## Calculated maximum lasting d-shell moment and maximum instantaneous d-shell moment of crystals that contain palladium

We calculated the maximum lasting d-shell moment and maximum instantaneous d-shell moment of 7 crystals that contain palladium. The calculations used PBEsol+DMFT and were run in w2dynamics 1.1.5 on the bands of Quantum ESPRESSO 7.5. The structures used here were relaxed with PBEsol before these calculations were made. DMFT describes the paramagnet at 600 K. The mean atomic mass comes from the formula, not from the calculations.

| crystal | max. lasting moment of a d shell (μB) | max. instantaneous moment of a d shell (μB) | mean atomic mass (u) |
|---|---|---|---|
| CoPd3 (P6_3/mmc) | 1.874 | 2.016 | 95 |
| CoPdPtRu (Pmmm) | 0.991 | 1.705 | 115 |
| Pd2Si (antifluorite) | 0.020 | 0.756 | 80 |
| MnPd7 (Cmmm) | 4.123 | 4.199 | 100 |
| CoNiPd4 (P4/nmm) | 1.886 | 2.021 | 91 |
| PdSe2 (Pa-3) | 0.079 | 0.895 | 88 |
| FeNi4Pd (P-3m1) | 2.108 | 2.526 | 66 |

The largest maximum lasting d-shell moment belongs to MnPd7, at 4.123 μB. The smallest belongs to Pd2Si, at 0.020 μB. Ranking the crystals by maximum lasting d-shell moment gives the same list as ranking them by maximum instantaneous d-shell moment.